Results for crystals of space group Fmm2 that contain carbon: Young's modulus and lattice parameter a

This table holds Young's modulus and lattice parameter a of 6 crystals of space group Fmm2 that contain carbon, each computed with MACE-MPA-0 using MACE.

```
crystal     Young's modulus (GPa)  a (Å)
Si2Ge3Sn2C                     57  7.515
Si2Ge3Pb2C                     36  7.288
Si2GeSn2C3                    127  6.751
Si2GePb2C3                     94  6.702
Ti2W2C3N                      350  5.546
Ta2V2C3N                      280  5.540
```

As a rule, though not without exceptions, a crystal with a higher Young's modulus has a smaller lattice parameter a. The comparison between Si2Ge3Sn2C and Si2Ge3Pb2C breaks the pattern. The Young's modulus is 57 GPa for Si2Ge3Sn2C and 36 GPa for Si2Ge3Pb2C, but the lattice parameter a of Si2Ge3Sn2C, 7.515 Å, is larger than the 7.288 Å found for Si2Ge3Pb2C. Of all entries, Si2Ge3Sn2C has the largest lattice parameter a at 7.515 Å, while Ta2V2C3N has the smallest at 5.540 Å.